## Calculated distance to the site's neighbours and change in volume per atom of point defects in crystals that contain boron

I calculated the distance to the site's neighbours and change in volume per atom of 11 point defects in crystals that contain boron with PBEsol, using the unnamed code, and the values are collected below.

| crystal | crystal structure | defect | mean distance to neighbours (Å) | change in volume (%) |
|---|---|---|---|---|
| W2B | I4/mcm | Re-doped, cell of 24 atoms | 2.7423 | -0.40 |
| Al3B2AsP4 | R3m | Ge-doped, cell of 40 atoms | 2.2691 | 0.07 |
| NaPt3B | P6/mmm | 16.7% Se | 2.3499 | 4.53 |
| AlMoB | Cmcm | N-doped, cell of 30 atoms | 1.9552 | 1.33 |
| B | R-3m | 2.08% Be | 1.8403 | 0.77 |
| SrB2C2 | I4/mcm | Ga-doped, cell of 40 atoms | 1.8442 | 3.08 |
| Ta3B4 | Immm | N-doped, cell of 35 atoms | 2.0543 | 0.70 |
| NaMgBO3 | C2/c | Pb-doped, cell of 36 atoms | 2.6348 | 6.06 |
| ThNi2B2C | I4/mmm | Fe-doped, cell of 30 atoms | 2.0417 | -0.04 |
| InBO3 | R-3c | F-doped, cell of 40 atoms | 1.4364 | 2.61 |
| BP | wurtzite | 2.78% Sn | 2.3377 | 2.48 |

The change in volume per atom ranges from -0.40 % for Re-doped W2B to 6.06 % for Pb-doped NaMgBO3. The distance to the site's neighbours and the change in volume per atom do not appear to be related in any clear way here.